Calculations with SOGGA in VASP supply the mean nearest-neighbour distance and density of 13 crystals that contain aluminium, and these values make up the table below. It should be kept in mind that the mean atomic mass follows from the formula alone and is not a computed result.

| crystal | structure | mean nearest-neighbour distance (Å) | density (g/cm³) | mean atomic mass (u) |
|---|---|---|---|---|
| AlRe2 | I4/mmm | 2.6195 | 15.77 | 133 |
| Al3Ru3W2 | P-6m2 | 2.6534 | 11.00 | 94 |
| Nb6AlSnC2 | Fm-3m | 2.3159 | 7.71 | 73 |
| Al4GaCo5 | P4/mmm | 2.4417 | 6.98 | 47 |
| Mn2Al | I4/mmm | 2.3893 | 6.79 | 46 |
| Zr6AlSnC2 | Fm-3m | 2.4319 | 6.57 | 72 |
| ScHfAl | P4/nmm | 2.9167 | 6.52 | 83 |
| Al4GaCu5 | P4/mmm | 2.5687 | 6.33 | 50 |
| AlIn3Se4 | Pm-3m | 2.8490 | 6.17 | 86 |
| AlInSe2 | P4/mmm | 2.7902 | 5.67 | 75 |
| YAlO3 | R-3c | 1.9528 | 5.45 | 33 |
| Al3GaIn2Sb6 | P3m1 | 2.6829 | 5.03 | 93 |
| AlSiP3 | Pnma | 2.2535 | 2.85 | 30 |

The mean nearest-neighbour distance is largest for ScHfAl, which reaches 2.9167 Å, and smallest for YAlO3, which has 1.9528 Å. A larger mean nearest-neighbour distance is generally accompanied by a higher mean atomic mass in this table. Consider, as a counterexample, ScHfAl and AlRe2. The mean nearest-neighbour distance is 2.9167 Å for ScHfAl and 2.6195 Å for AlRe2, whereas the mean atomic mass is 83 u and 133 u, so the mean atomic mass of ScHfAl is lower despite its larger mean nearest-neighbour distance. A further exception should be recorded. Of Al4GaCo5 and Nb6AlSnC2, it is Al4GaCo5 that has the larger mean nearest-neighbour distance (2.4417 Å, compared with 2.3159 Å for Nb6AlSnC2). Nevertheless, its mean atomic mass is lower, with 47 u for Al4GaCo5 and 73 u for Nb6AlSnC2.